# Calculated density and lattice parameter a of crystals with the fcc structure

Listed: 9 crystals with the fcc structure, with their density and lattice parameter a from RPBE calculations in VASP. RPBE usually gives volumes slightly larger than measured, and so densities slightly too low.

```
crystal	density (g/cm³)	a (Å)
Ir	21.6	3.8935
Re	20.4	3.9269
Pd	11.2	3.9857
Mo	9.8	4.0242
Zn	6.8	3.9938
In	6.6	4.8627
Se	6.2	4.3796
Na	1.0	5.4133
K	0.8	6.8637
```

Density: maximum 21.6 g/cm³ (Ir), minimum 0.8 g/cm³ (K). Crystals with a higher density mostly have a smaller lattice parameter a. Mo and Zn go against this. Mo has the higher density (9.8 g/cm³ against 6.8 g/cm³), yet its lattice parameter a is larger: 4.0242 Å against 3.9938 Å.